Computed volume per atom and density for crystals that contain carbon

For 12 crystals that contain carbon, the volume per atom and density were calculated with r2SCAN, using the unnamed code, and are collected in the table. No calculation is involved in the mean atomic mass, which is fixed by the formula.

| crystal | structure | volume per atom (Å³) | mean atomic mass (u) | density (g/cm³) |
|---|---|---|---|---|
| AlRuWC | P-6m2 | 12.214 | 81 | 11.01 |
| ZrHfCN | C2/m | 12.309 | 74 | 9.97 |
| MoC | NiAs type | 10.452 | 54 | 8.58 |
| Ti3WCN | Imm2 | 12.749 | 59 | 7.67 |
| AlFe6SnC2 | P4/mmm | 11.346 | 50 | 7.39 |
| Ti4Mo4C5 | Cm | 12.017 | 49 | 6.75 |
| ScIn3C3 | P-6m2 | 17.877 | 61 | 5.65 |
| Ge11C3 | Cm | 17.620 | 60 | 5.62 |
| Na2PtC2 | P-3m1 | 18.079 | 53 | 4.87 |
| Si3GeC2 | P3m1 | 13.121 | 30 | 3.82 |
| Ca3ZrAs2C | P-6m2 | 24.441 | 53 | 3.62 |
| Si5C | Amm2 | 16.697 | 25 | 2.53 |

Ca3ZrAs2C shows the largest volume per atom of the table and MoC the smallest. Where the density is higher, the volume per atom is usually smaller. Not all crystals follow this pattern. For ZrHfCN, the density is 9.97 g/cm³ and thus higher than the 7.39 g/cm³ of AlFe6SnC2, while the volume per atom of ZrHfCN (12.309 Å³) is larger than that of AlFe6SnC2 (11.346 Å³). The larger volume per atom of ZrHfCN is outweighed by its heavier atoms, with a mean atomic mass of 74 u against 50 u for AlFe6SnC2. As density is mean atomic mass over volume per atom, ZrHfCN is the denser of the two.